Computed maximum atomic spin moment and density of states near the Fermi level of point defects in crystals that contain silicon

I ran PBEsol calculations in VASP 6.6.1 for 6 point defects in crystals that contain silicon, and the table gives the maximum atomic spin moment and density of states near the Fermi level that came out of them.

```
crystal    crystal structure                                                             defect  max. spin moment of an atom (μB)  DOS within 0.4 eV of the Fermi level (states/eV per atom)
WSiC2                   P3m1                                         Cr-doped, cell of 32 atoms                             0.957                                                       0.35
LaMnSi2                 Cmcm  Ba-doped, −1% biaxial strain in the (010) plane, cell of 32 atoms                             1.937                                                       0.51
HfCoNiSi2              I-4m2                                       Co vacancy, cell of 24 atoms                             0.001                                                       0.58
CoSi               CsCl type                                                           3.12% In                             0.467                                                       0.73
Fe5SiB2               I4/mcm                                         Ge-doped, cell of 32 atoms                             1.878                                                       0.92
Co3Si2                 P-6m2                         Si vacancy (8-fold site), cell of 29 atoms                             0.709                                                       1.15
```

I find the highest density of states near the Fermi level for the Si vacancy in Co3Si2, 1.15 states/eV per atom, and the lowest for Cr-doped WSiC2, 0.35 states/eV per atom. The density of states near the Fermi level and the maximum atomic spin moment do not appear to be related in any clear way here.